### Table of density of states near the Fermi level and net spin moment per atom for crystals with the half-Heusler structure

Calculated values (revPBE, FLEUR MaX-R8.1) of the density of states near the Fermi level and net spin moment per atom for 6 crystals with the half-Heusler structure follow. Before these calculations, each structure was relaxed with PBEsol.

```
crystal	DOS within 0.2 eV of the Fermi level (states/eV per atom)	net moment per atom (μB)
CoMoSi	1.244	0.2
VNiSi	1.301	0.3
MnCoTe	0.405	1.3
MnCoS	0.644	1.3
NiMoSi	0.992	0.5
MnCoSe	0.557	1.3
```

For the 3 crystals that contain silicon, the mean net spin moment per atom is 0.3 μB, against 1.3 μB for the others. On the whole, as density of states near the Fermi level rises, net spin moment per atom falls, with some departures. An exception: VNiSi, with density of states near the Fermi level 1.301 states/eV per atom, has a net spin moment per atom of 0.3 μB, while CoMoSi, with density of states near the Fermi level 1.244 states/eV per atom, has 0.2 μB. So VNiSi has the higher density of states near the Fermi level, but its net spin moment per atom is larger.